Computed work function, band gap and mean nearest-neighbour distance of films with (11-20) faces

This page collects 20 films with (11-20) faces together with their work function, band gap and mean nearest-neighbour distance, which we calculated with LDA using VASP.

<table>
<tr><th>crystal</th><th>crystal structure</th><th>film</th><th>work function (eV)</th><th>band gap (eV)</th><th>mean nearest-neighbour distance (Å)</th></tr>
<tr><td>AuPd(11-20)</td><td>R-3m</td><td>5.6 Å</td><td>5.52</td><td>0.000</td><td>2.700</td></tr>
<tr><td>B3SbAsP(11-20)</td><td>P3m1</td><td>5.1 Å</td><td>5.69</td><td>0.000</td><td>1.990</td></tr>
<tr><td>SnPbSb2(11-20)</td><td>P-6m2</td><td>5.1 Å</td><td>4.60</td><td>0.000</td><td>2.922</td></tr>
<tr><td>ZnCu3(11-20)</td><td>R-3m</td><td>5.1 Å</td><td>4.62</td><td>0.000</td><td>2.417</td></tr>
<tr><td>NbAlN2(11-20)</td><td>P-3m1</td><td>7.2 Å</td><td>3.96</td><td>0.000</td><td>1.986</td></tr>
<tr><td>TaWN2(11-20)</td><td>P3m1</td><td>7.5 Å</td><td>4.18</td><td>0.000</td><td>1.986</td></tr>
<tr><td>Al4CuRu(11-20)</td><td>R-3m</td><td>6.1 Å</td><td>4.58</td><td>0.000</td><td>2.442</td></tr>
<tr><td>GaInSb2(11-20)</td><td>R3m</td><td>6.6 Å</td><td>4.83</td><td>0.000</td><td>2.672</td></tr>
<tr><td>ZrMoCN(11-20)</td><td>P3m1</td><td>4.5 Å</td><td>3.95</td><td>0.000</td><td>1.989</td></tr>
<tr><td>La2NiSi3(11-20)</td><td>P-6m2</td><td>6.0 Å</td><td>3.67</td><td>0.000</td><td>2.523</td></tr>
<tr><td>Li5InTl(11-20)</td><td>R3m</td><td>4.6 Å</td><td>3.16</td><td>0.000</td><td>2.716</td></tr>
<tr><td>RuWN2(11-20)</td><td>P3m1</td><td>4.2 Å</td><td>4.31</td><td>0.000</td><td>1.934</td></tr>
<tr><td>Ti2CN(11-20)</td><td>R-3m</td><td>4.5 Å</td><td>4.12</td><td>0.000</td><td>2.053</td></tr>
<tr><td>Ga2SbP(11-20)</td><td>R3m</td><td>6.1 Å</td><td>5.08</td><td>0.000</td><td>2.402</td></tr>
<tr><td>HfTaC2(11-20)</td><td>R-3m</td><td>6.3 Å</td><td>4.06</td><td>0.000</td><td>2.098</td></tr>
<tr><td>MgAl2(11-20)</td><td>–</td><td>7 Å, Al at the surface</td><td>3.79</td><td>0.000</td><td>2.786</td></tr>
<tr><td>TiS(11-20)</td><td>WC type</td><td>6.4 Å</td><td>3.96</td><td>0.000</td><td>2.376</td></tr>
<tr><td>Ag2F(11-20)</td><td>CdI2 type</td><td>7.2 Å</td><td>4.71</td><td>0.000</td><td>2.378</td></tr>
<tr><td>MgTiB4(11-20)</td><td>P6/mmm</td><td>4.5 Å</td><td>4.77</td><td>0.000</td><td>1.892</td></tr>
<tr><td>Ta3V2N5(11-20)</td><td>–</td><td>7 Å, V at the surface</td><td>4.43</td><td>0.000</td><td>2.061</td></tr>
</table>

The largest mean nearest-neighbour distance in the table belongs to SnPbSb2(11-20) (2.922 Å), and the smallest to MgTiB4(11-20) (1.892 Å). No clear trend links the mean nearest-neighbour distance to the work function in the data shown here. B3SbAsP(11-20) and TaWN2(11-20) have nearly the same mean nearest-neighbour distance, 1.990 Å and 1.986 Å, yet their work function differs clearly, at 5.69 eV and 4.18 eV.